**How crystals that contain aluminium compare in density and volume per atom**

For 12 crystals that contain aluminium, we calculated the density and volume per atom with MACE-MPA-0, using MACE 0.3.16, and gathered the results in the table.

| crystal | structure | density (g/cm³) | volume per atom (Å³) |
|---|---|---|---|
| Al6CuPt2 | P-3m1 | 6.68 | 17.0 |
| GaAlAs2 | P-3m1 | 5.35 | 19.1 |
| AlGa2N3 | Cm | 5.08 | 11.4 |
| AlGa2In2As5 | I-4m2 | 4.93 | 25.9 |
| Al5Cu3 | Pm | 4.73 | 14.3 |
| Al2Ga3InAs6 | P3m1 | 4.67 | 24.5 |
| Al3Ga2Sb5 | I-4m2 | 4.61 | 29.8 |
| MgZrAl2O6 | R32 | 4.55 | 9.7 |
| ScAl2GaO6 | R3 | 4.49 | 9.8 |
| Al2GaBN4 | Aem2 | 4.14 | 9.6 |
| AlGa2SbP2 | P3m1 | 4.09 | 23.7 |
| Y4AlGaAs6 | P3m1 | 4.08 | 30.6 |

No crystal in the table exceeds the density of Al6CuPt2, at 6.68 g/cm³, and none falls below that of Y4AlGaAs6, at 4.08 g/cm³. Whatever the density, the volume per atom seems to go its own way in this table. Density follows from two numbers: the mean atomic mass divided by the volume per atom. With the mass in u and the volume in Å³, multiplying by 1.6605 gives the density in g/cm³. The 9 crystals that contain gallium have a mean density of 4.60 g/cm³, compared with 5.32 g/cm³ for the rest.